### Results for crystals of space group P-1: band gap, volume per atom and density

The table lists band gap, volume per atom and density for 11 crystals of space group P-1, calculated with PBE+D3(BJ) in the unnamed code. The mean atomic mass follows directly from the formula and is not a calculated value.

```
crystal	band gap (eV)	volume per atom (Å³)	density (g/cm³)	mean atomic mass (u)
HgC4F6	3.6	15.43	3.55	33.0
HgH4C4N2Cl2	2.3	13.33	3.37	27.0
Al	0.0	15.91	2.82	27.0
S	0.0	22.19	2.40	32.1
CdH4C4N2Cl2	2.0	14.19	2.37	20.3
AsPH8C4S2O	3.0	11.34	2.09	14.2
F	3.2	18.08	1.75	19.0
H2C2O	3.7	10.41	1.34	8.4
H5C3	4.6	7.91	1.08	5.1
N	7.0	23.38	0.99	14.0
BH8C2N	5.4	7.95	0.99	4.7
```

With almost equal density, 2.40 g/cm³ for S and 2.37 g/cm³ for CdH4C4N2Cl2, the two still differ clearly in mean atomic mass, at 32.1 u and 20.3 u. The density and the mean atomic mass tend to rise together, with some exceptions.

The comparison between HgH4C4N2Cl2 and S breaks the pattern. The density is 3.37 g/cm³ for HgH4C4N2Cl2 and 2.40 g/cm³ for S, but the mean atomic mass of HgH4C4N2Cl2, 27.0 u, is lower than the 32.1 u found for S. S is less dense than HgH4C4N2Cl2 despite heavier atoms. The cause is the volume per atom, 22.19 Å³ for S and 13.33 Å³ for HgH4C4N2Cl2, as density depends only on mass and volume per atom. With PBE+D3(BJ), expect band gaps somewhat smaller than the measured ones.